# On the formation energy, longitudinal speed of sound and elastic constant C33 of crystals of space group I-4m2

The formation energy, longitudinal speed of sound and elastic constant C33 of 10 crystals of space group I-4m2 were calculated with SevenNet-l3i5+D3(BJ) by means of SevenNet 0.13.0. The values are reported in the table below.

| crystal | formation energy (eV/atom) | longitudinal speed of sound (km/s) | C33 (GPa) |
|---|---|---|---|
| Mg2CdHg2S5 | -0.810 | 3.9 | 63.4 |
| Zn5TeSe2S2 | -0.678 | 4.4 | 88.7 |
| ScTaO4 | -3.200 | 6.4 | 195.8 |
| NbInGe2O8 | -1.855 | 7.1 | 402.1 |
| NbInSiGeO8 | -2.143 | 7.5 | 425.2 |
| Zr2SiGeO8 | -2.854 | 8.1 | 428.3 |
| Hf2SiSnO8 | -2.818 | 6.4 | 431.7 |
| Hf2SiGeO8 | -2.959 | 6.9 | 458.3 |
| Ti2SiGeO8 | -2.542 | 9.0 | 460.6 |
| LuNbSi2O8 | -2.959 | 7.8 | 465.0 |

The values of the longitudinal speed of sound extend from 3.9 km/s, obtained for Mg2CdHg2S5, up to 9.0 km/s, obtained for Ti2SiGeO8. Crystals with a higher longitudinal speed of sound tend to have a higher elastic constant C33 as well. The tendency does not hold for NbInGe2O8 and Hf2SiSnO8. Here NbInGe2O8 has the higher longitudinal speed of sound (7.1 km/s, against 6.4 km/s for Hf2SiSnO8), but its elastic constant C33, 402.1 GPa, is lower than the 431.7 GPa found for Hf2SiSnO8. Of the crystals listed, 6 contain silicon. Their mean longitudinal speed of sound is 7.6 km/s, against 5.5 km/s for the others.